Overview of heat capacity at 300 K and elastic constant C33 in crystals of space group P6_3/mmc

This table collects calculated heat capacity at 300 K and elastic constant C33 for 8 crystals of space group P6_3/mmc, obtained with PET-OMAD-S in UPET 0.3.1.

<table>
<tr><th>crystal</th><th>isobaric heat capacity at 300 K (J/(K·mol of atoms))</th><th>C33 (GPa)</th></tr>
<tr><td>KHgAs</td><td>25</td><td>26.1</td></tr>
<tr><td>BaLiBi</td><td>24</td><td>36.8</td></tr>
<tr><td>BaAgAs</td><td>25</td><td>58.6</td></tr>
<tr><td>Ge</td><td>24</td><td>129.0</td></tr>
<tr><td>LiZn3</td><td>25</td><td>139.8</td></tr>
<tr><td>Ti3Ga</td><td>23</td><td>213.3</td></tr>
<tr><td>ScInO3</td><td>20</td><td>247.0</td></tr>
<tr><td>InAuO2</td><td>21</td><td>325.8</td></tr>
</table>

In this table, the heat capacity at 300 K tends to fall as the elastic constant C33 rises. LiZn3 has a higher elastic constant C33 than BaLiBi (139.8 GPa against 36.8 GPa), yet its heat capacity at 300 K is higher: 25 J/(K·mol of atoms) against 24 J/(K·mol of atoms).